For 10 crystals of space group P3m1 that contain sulfur the calculated transverse speed of sound, Young's modulus and elastic constant C13 are given below. The calculations used PET-OMat-S and were run in UPET 0.3.1.

```
crystal     transverse speed of sound (km/s)  Young's modulus (GPa)  C13 (GPa)
Mg2Zn2SeS3                              2.62                   59.5         36
MgZn2SeS2                               2.59                   65.1         35
Mg4Se3S                                 2.32                   42.6         34
Mg3HgS4                                 2.30                   49.3         38
ScAgS2                                  2.23                   57.8         53
Zn2CdHgS4                               2.10                   59.8         39
Mg2ZnTe2S                               1.87                   35.8         26
YAuS2                                   1.38                   31.4         36
Hg6Te3Se2S                              1.35                   35.8         24
Pb4TeSeS2                               1.05                   18.6         19
```

Crystals with a higher Young's modulus tend to have a higher transverse speed of sound as well, though not in every case. Zn2CdHgS4 and Mg4Se3S go against this tendency. Zn2CdHgS4 has the higher Young's modulus (59.8 GPa against 42.6 GPa), yet its transverse speed of sound is lower (2.10 km/s against 2.32 km/s). The 3 crystals that contain tellurium have a mean Young's modulus of 30.1 GPa, the others one of 52.2 GPa. The Young's modulus is highest for MgZn2SeS2, with 65.1 GPa, and lowest for Pb4TeSeS2, with 18.6 GPa.